The densities of states near the Fermi level of 7 crystals that contain platinum were computed with VASP, using MS2, and are shown in the following table. The crystal structures had been relaxed with r2SCAN before these calculations. The mean atomic mass in the table is not a result of the calculations. It follows directly from the formula.

| crystal | structure | DOS within 0.2 eV of the Fermi level (states/eV per atom) | mean atomic mass (u) |
|---|---|---|---|
| CoPtO2 | R-3m | 0.13 | 72 |
| TaAlCuPt | F-43m | 0.49 | 117 |
| TiPt | P4/nmm | 1.04 | 121 |
| BaPt2B2 | I4/mmm | 0.26 | 110 |
| Pd2Pt4Si2Ge | Immm | 0.28 | 125 |
| Pt2Mo | Immm | 0.61 | 162 |
| La2In3Pt3 | Amm2 | 0.49 | 151 |

The density of states near the Fermi level ranges from 0.13 states/eV per atom for CoPtO2 to 1.04 states/eV per atom for TiPt. If one sorts the crystals by density of states near the Fermi level, the mean atomic mass mostly increases along with it: a higher density of states near the Fermi level tends to come with a higher mean atomic mass. One exception is TiPt. Its density of states near the Fermi level is higher than that of La2In3Pt3 (1.04 states/eV per atom against 0.49 states/eV per atom), and still its mean atomic mass, at 121 u, is lower than that of La2In3Pt3, at 151 u.